Using VASP at the PBEsol level, we obtain the change in volume per atom, distance to the site's neighbours and density of states near the Fermi level of 8 point defects in crystals that contain scandium, listed in the table.

```
crystal  crystal structure                                           defect  change in volume (%)  mean distance to neighbours (Å)  DOS within 0.4 eV of the Fermi level (states/eV per atom)
ScN              rock salt                                         6.25% Hf                  −0.1                           2.2054                                                      0.071
ScP              rock salt                       Ge-doped, cell of 32 atoms                   0.7                           2.6818                                                      0.204
MgScB4                Pmmm                       Cu-doped, cell of 24 atoms                  −1.6                           2.4818                                                      0.211
ScCo3B2             P6/mmm                       Mg-doped, cell of 36 atoms                  −0.2                           2.8394                                                      0.621
ScNi                P4/mmm  12.5% Pt, +3% biaxial strain in the (001) plane                   0.8                           2.9404                                                      0.707
Sc5Si3            P6_3/mcm                       Mn-doped, cell of 32 atoms                  −1.5                           3.1653                                                      0.715
ScIr2          cubic Laves                       Ti-doped, cell of 24 atoms                  −0.6                           3.0383                                                      0.827
Mg2ScTa               Pmm2                                         12.5% Nb                   0.0                           3.0534                                                      0.948
```

The distance to the site's neighbours is largest for Mn-doped Sc5Si3, at 3.1653 Å, and smallest for ScN with 6.25% Hf, at 2.2054 Å. The distance to the site's neighbours and the density of states near the Fermi level tend to move together: where the distance to the site's neighbours is larger, the density of states near the Fermi level is usually higher too. A case that does not fit is the comparison of Ge-doped ScP (distance to the site's neighbours 2.6818 Å, density of states near the Fermi level 0.204 states/eV per atom) with Cu-doped MgScB4 (distance to the site's neighbours 2.4818 Å, density of states near the Fermi level 0.211 states/eV per atom), where the larger distance to the site's neighbours is accompanied by a lower density of states near the Fermi level.